# Crystals of space group I4_1/a and their shear modulus, elastic constant C11 and lattice parameter c

Here we have 7 crystals of space group I4_1/a, and for each of them the shear modulus, elastic constant C11 and lattice parameter c as calculated with SevenNet-l3i5. The calculations were run in SevenNet.

| crystal | shear modulus (GPa) | C11 (GPa) | c (Å) |
|---|---|---|---|
| AgReO4 | 4.0 | 35 | 11.5633 |
| KBrO4 | 8.1 | 30 | 13.2439 |
| BiAsS4 | 9.2 | 66 | 15.1023 |
| NaReO4 | 10.0 | 43 | 11.8464 |
| HfGeSe4 | 22.1 | 103 | 13.8633 |
| HfGeS4 | 31.0 | 147 | 13.1749 |
| NbAlO4 | 39.3 | 418 | 10.4055 |

The elastic constant C11 and the shear modulus tend to move together. A higher elastic constant C11 usually comes with a higher shear modulus, but not in every case. The tendency does not always hold. For AgReO4 the elastic constant C11 is 35 GPa, for KBrO4 it is 30 GPa. The shear modulus of AgReO4 is 4.0 GPa, which is lower than the 8.1 GPa of KBrO4. Of all the crystals listed, NbAlO4 has the highest shear modulus (39.3 GPa) and AgReO4 the lowest (4.0 GPa).